### Distance to the site's neighbours and change in volume per atom of point defects in crystals that contain arsenic

Using PBE as implemented in VASP, the distance to the site's neighbours and change in volume per atom of 9 point defects in crystals that contain arsenic were calculated. The results are shown below.

```
crystal     crystal structure                      defect  mean distance to neighbours (Å)  change in volume (%)
B2SbAs                    R3m  Sn-doped, cell of 28 atoms                            2.251                  -0.1
Ga2InAs3                 P3m1  Si-doped, cell of 24 atoms                            2.463                   0.3
Ta2Nb2AsP3                 C2                    8.33% Si                            2.607                   0.4
GaInAs2                  P3m1  Sn-doped, cell of 36 atoms                            2.726                   1.2
Al3GaAsP3                Pmm2  Hg-doped, cell of 32 atoms                            2.550                   1.3
GaInBiAs                 Pmm2                      25% Sn                            2.856                   1.4
Ga3SbAs2                I-4m2  In-doped, cell of 30 atoms                            2.668                   1.5
AlInAsP                  P3m1  Te-doped, cell of 36 atoms                            2.803                   1.6
Ga2In3As5               I-4m2                      20% Te                            2.945                   8.8
```

Among these crystals, Ga2In3As5 with 20% Te has the largest distance to the site's neighbours, at 2.945 Å, and Sn-doped B2SbAs the smallest, at 2.251 Å. As a rule, though with some exceptions, the crystals with the larger distances to the site's neighbours also have the larger changes in volume per atom. Ta2Nb2AsP3 with 8.33% Si goes against this trend. Its distance to the site's neighbours is larger than that of Hg-doped Al3GaAsP3, 2.607 Å against 2.550 Å. Yet its change in volume per atom is smaller, 0.4 % against 1.3 %. The 5 crystals that contain indium have a mean distance to the site's neighbours of 2.759 Å, and the others one of 2.519 Å.